All 7 point defects in crystals that contain nitrogen in the table were run with PBEsol in VASP 6.6.1, and the columns give maximum atomic spin moment, maximum shift of a host atom and defect formation energy.

```
crystal     crystal structure                                            defect  max. spin moment of an atom (μB)  max. shift of a host atom (Å)  defect formation energy (eV)
Al2PN                     R3m  P-on-Al antisite (4-fold site), cell of 28 atoms                              0.00                            0.2                          1.63
Si3N4                    P31c         N vacancy (site 4 of 4), cell of 27 atoms                              0.11                            0.1                          3.77
GaAlN2                   P3m1                 Ga interstitial, cell of 37 atoms                              0.19                            0.9                          9.00
Si3Ge2SnN8                 Pm         N vacancy (site 1 of 8), cell of 27 atoms                              0.20                            0.6                          3.63
GaAl3N4                 Pm-3m                  N interstitial, cell of 33 atoms                              0.22                            0.6                          4.81
Ga2InN3                  P3m1                  N interstitial, cell of 25 atoms                              0.34                            0.8                          3.84
MgSiN2                  I-42d                  N interstitial, cell of 33 atoms                              0.40                            0.6                          4.01
```

Of all entries, the Ga interstitial in GaAlN2 shows the largest maximum shift of a host atom, 0.9 Å, and the N vacancy in Si3N4 the smallest, 0.1 Å. There is a tendency for maximum shift of a host atom and defect formation energy to rise together: where the maximum shift of a host atom is larger, the defect formation energy is usually higher too. Not every crystal follows the trend. For the N interstitial in Ga2InN3 the maximum shift of a host atom is 0.8 Å, larger than the 0.6 Å of the N interstitial in GaAl3N4, and still its defect formation energy (3.84 eV) is lower than that of the N interstitial in GaAl3N4 (4.81 eV). If you take the 3 crystals that contain gallium, their maximum shift of a host atom averages 0.8 Å, while the rest come to 0.4 Å. For these defects, the charge is neutral and the reference for exchanged atoms is the pure elements.